## Change in volume per atom, density of states near the Fermi level and maximum atomic spin moment of point defects in crystals that contain molybdenum: calculated values

This exercise uses calculated data for 6 point defects in crystals that contain molybdenum. The table gives change in volume per atom, density of states near the Fermi level and maximum atomic spin moment, obtained with PBE in the unnamed code.

| crystal | crystal structure | defect | change in volume (%) | DOS within 0.4 eV of the Fermi level (states/eV per atom) | max. spin moment of an atom (μB) |
|---|---|---|---|---|---|
| CrMo7N8 | Cm | F-doped, cell of 32 atoms | 1.7 | 0.4 | 0.73 |
| TaCrMoC3 | P3m1 | 11.1% V, +1% biaxial strain in the (0001) plane | -0.3 | 0.5 | 1.62 |
| FeMoSbP | Pm | 12.5% W | 0.1 | 0.8 | 1.10 |
| NiMoP2 | P6_3/mmc | Mn-doped, cell of 32 atoms | -0.6 | 0.4 | 1.85 |
| Al10WMo | P312 | Fe-doped, cell of 48 atoms | -0.5 | 0.3 | 2.29 |
| Co3Mo | P6_3/mmc | Fe-doped, cell of 24 atoms | 0.0 | 0.9 | 0.50 |

The change in volume per atom ranges from -0.6 % for Mn-doped NiMoP2 to 1.7 % for F-doped CrMo7N8. So F-doped CrMo7N8 has the largest value, and Mn-doped NiMoP2 has the smallest. There is a general trend between the change in volume per atom and the maximum atomic spin moment. It is not strict, but a larger change in volume per atom mostly means a smaller maximum atomic spin moment. An example against the trend is F-doped CrMo7N8 compared with Fe-doped Co3Mo. With 1.7 % against 0.0 %, F-doped CrMo7N8 has the larger change in volume per atom. Its maximum atomic spin moment, however, is larger: 0.73 μB against 0.50 μB.